All the values in the table below come from calculations, not measurements: PBE in VASP 6.6.1 was used to work out the formation energy, volume per atom and maximum atomic spin moment of 14 crystals of space group Cmcm.

| crystal | formation energy (eV/atom) | volume per atom (Å³) | max. spin moment of an atom (μB) |
|---|---|---|---|
| SrNi5P3 | -0.72 | 13.64 | 0.0 |
| Cs2Fe5Sb4 | 0.11 | 24.40 | 2.7 |
| Lu3Mn2Si3 | -0.65 | 18.05 | 2.5 |
| LaMn6Ge4P2 | -0.25 | 14.58 | 2.2 |
| V2AgPd2 | 0.04 | 15.23 | 1.3 |
| La3Ni2Ge3 | -0.72 | 22.07 | 0.0 |
| Fe3BP | -0.27 | 10.05 | 1.5 |
| Nb3Be7Ni4 | -0.23 | 10.92 | 0.0 |
| LaIn2Ni | -0.42 | 23.63 | 0.0 |
| Nb3FeCo3B7 | -0.60 | 9.35 | 0.0 |
| CoWMo2B3 | -0.49 | 10.33 | 0.0 |
| CaAlGa2Ni2 | -0.51 | 16.58 | 0.0 |
| La3CoNi2Hg | -0.28 | 22.25 | 0.0 |
| ScZrCoGe4 | -0.57 | 17.27 | 0.0 |

Sorting the table by maximum atomic spin moment does not put the volume per atom into any recognisable order. Of the crystals in the table, Cs2Fe5Sb4 has the largest volume per atom, at 24.40 Å³, and Nb3FeCo3B7 has the smallest, at 9.35 Å³. PBE usually gives volumes slightly larger than measured ones, and so densities that are slightly too low.